Computed density of states at the Fermi level and mean nearest-neighbour distance of selected films that contain platinum

The table lists the density of states at the Fermi level and mean nearest-neighbour distance of 6 films that contain platinum, calculated with r2SCAN in the unnamed plane-wave code.

```
crystal,crystal structure,film,DOS at the Fermi level (states/eV per atom),mean nearest-neighbour distance (Å)
NiPtSiGe(010),–,"12 Å, Pt at the surface",0.44,2.35
NiPtSi2(010),Pmc2_1,11.7 Å,0.55,2.31
PtW3Si3Ge2(110),–,"14 Å, Pt at the surface",0.35,2.60
Cu5Pt(010),C2/m,11.8 Å,0.32,2.53
Ni2PtRuSi2Ge2(010),–,"12 Å, Ru at the surface",0.40,2.33
Ni2PdPtSi2Ge2(010),–,"12 Å, Pd at the surface",0.41,2.35
```

The density of states at the Fermi level of NiPtSi2(010), 0.55 states/eV per atom, is the highest density of states at the Fermi level in the set. At the other end lies Cu5Pt(010), with 0.32 states/eV per atom. For the majority of entries, a higher density of states at the Fermi level is accompanied by a smaller mean nearest-neighbour distance. Comparing NiPtSiGe(010) with Ni2PtRuSi2Ge2(010) gives a counterexample. The density of states at the Fermi level of NiPtSiGe(010) (0.44 states/eV per atom) exceeds that of Ni2PtRuSi2Ge2(010) (0.40 states/eV per atom), while the mean nearest-neighbour distance of NiPtSiGe(010) (2.35 Å) is larger than that of Ni2PtRuSi2Ge2(010) (2.33 Å).